Calculated elastic constant C11, elastic constant C33, elastic constant C44 and minimum optical phonon frequency for crystals that contain barium

The table below contains 11 crystals that contain barium. For each of them it gives the elastic constant C11, elastic constant C33, elastic constant C44 and minimum optical phonon frequency, which were calculated with PET-OMat-S using UPET.

| crystal | C11 (GPa) | C33 (GPa) | C44 (GPa) | min. optical phonon at Γ (cm⁻¹) |
|---|---|---|---|---|
| BaHfTi2O6 (P4/mmm) | 269.7 | 320.1 | 3.44 | -137 |
| Ba2Zr2Hf3O12 (R-3) | 261.4 | 139.9 | 55.19 | 83 |
| BaCaMn2O6 (P4/mmm) | 237.7 | 218.9 | 83.19 | -104 |
| Ba2InPO6 (P4/mmm) | 200.9 | 159.4 | 65.30 | -630 |
| BaPd2AsP (P4mm) | 124.3 | 69.8 | 22.94 | 81 |
| BaCoNiAs2 (I-4m2) | 119.4 | 76.3 | 35.19 | 83 |
| BaMnO2 (R-3m) | 115.8 | 179.9 | 37.66 | 63 |
| BaSrSi4 (P-3m1) | 111.8 | 73.3 | 48.59 | 86 |
| BaNbMnAs2 (I-4m2) | 80.8 | 76.5 | 36.74 | 82 |
| Ba3Sr3Zn2N6 (P-6) | 75.9 | 104.1 | 30.04 | 71 |
| BaHfPCl (R3m) | 69.4 | 60.7 | 19.44 | 84 |

- The minimum optical phonon frequency ranges from -630 cm⁻¹ for Ba2InPO6 to 86 cm⁻¹ for BaSrSi4.
- In most cases, a crystal whose elastic constant C33 is higher has a minimum optical phonon frequency that is lower, although there are exceptions.
- Compare Ba2Zr2Hf3O12 with BaPd2AsP. Although Ba2Zr2Hf3O12 has the higher elastic constant C33 (139.9 GPa, against 69.8 GPa for BaPd2AsP), its minimum optical phonon frequency of 83 cm⁻¹ is higher than the 81 cm⁻¹ of BaPd2AsP.
- Among the crystals, 5 contain oxygen. Their mean minimum optical phonon frequency is -145 cm⁻¹, compared with 81 cm⁻¹ for the others.

The table follows the common convention of listing imaginary phonon frequencies as negative numbers. Any structure with one of these is not stable in its present form.